**Debye temperature, Young's modulus, density and maximum zone-centre phonon frequency without LO shift of crystals of three elements**

Logged here are 11 crystals of three elements with their Debye temperature, Young's modulus, density and maximum zone-centre phonon frequency without LO shift, computed at the SevenNet-0 level using SevenNet.

```
crystal   structure  elastic Debye temperature (K)  Young's modulus (GPa)  density (g/cm³)  max. phonon at Γ, no LO shift (cm⁻¹)
LiScF4         R-3m                          422.4                  66.26              3.1                                 469.8
Nb4S5O5         P-1                          224.3                  31.08              3.2                                 784.5
Sc2ZnO4      spinel                          552.0                 162.51              4.2                                 594.8
Zr3TiSe8       Amm2                          151.0                  22.45              4.3                                 265.1
Al2CuAg       P-6m2                          243.4                  54.91              6.0                                 285.6
CdGeSe2      P4/mmm                          266.8                  81.98              6.1                                 132.9
Zr7VN8        P-3m1                          528.8                 240.41              6.8                                 484.9
Hf3Ge3N8         Cc                          341.0                 116.23              7.0                                 808.9
TiVCo2         Pmm2                          308.8                  91.20              7.2                                 222.1
AlNi6Ru      P4/mmm                          429.4                 196.84              8.7                                 323.8
CoNiPt         P3m1                          339.1                 206.46             13.6                                 260.3
```

Taken across the table, the crystals with the higher Debye temperature mostly show the higher Young's modulus too. LiScF4 goes against this: its Debye temperature is higher than that of TiVCo2 (422.4 K against 308.8 K), yet its Young's modulus is lower (66.26 GPa against 91.20 GPa).

The Debye temperature is highest for Sc2ZnO4 (552.0 K) and lowest for Zr3TiSe8 (151.0 K). LiScF4 and AlNi6Ru have almost the same Debye temperature (422.4 K and 429.4 K), yet their values of Young's modulus differ clearly: 66.26 GPa against 196.84 GPa.